Table of elastic constant C13 and bulk modulus for crystals of two elements

For 13 crystals of two elements, we calculated the elastic constant C13 and bulk modulus with PBEsol, using CP2K. The results are collected in the table.

| crystal | C13 (GPa) | bulk modulus (GPa) |
|---|---|---|
| SiO2 (rutile) | 178.20 | 283.1 |
| NbAl3 (I4/mmm) | 46.20 | 129.2 |
| InAs (wurtzite) | 30.23 | 54.3 |
| SiO2 (P4_12_12) | 7.83 | 29.2 |
| GeO2 (P4_12_12) | 6.82 | 12.1 |
| SiGe2 (P3m1) | 29.35 | 71.7 |
| ZrAg (P4/nmm) | 100.20 | 121.3 |
| La2O3 (P-3m1) | 85.49 | 123.8 |
| CdO (P4_2/mnm) | 94.70 | 90.2 |
| HfAl (P4/mmm) | 84.18 | 115.0 |
| NbSi2 (P6_222) | 83.80 | 188.1 |
| PtS (P4_2/mmc) | 136.55 | 146.6 |
| RbN3 (R-3m) | 13.63 | 15.4 |

With 178.20 GPa, the elastic constant C13 of SiO2 (rutile) is the highest in this table. The elastic constant C13 of GeO2, 6.82 GPa, is the lowest. The elastic constant C13 and the bulk modulus tend to move together in this table, although not every pair of crystals follows the pattern. ZrAg and NbSi2 go against this tendency. The elastic constant C13 is 100.20 GPa for ZrAg and 83.80 GPa for NbSi2, so it is higher for ZrAg, but the bulk modulus of ZrAg is lower: 121.3 GPa compared with 188.1 GPa.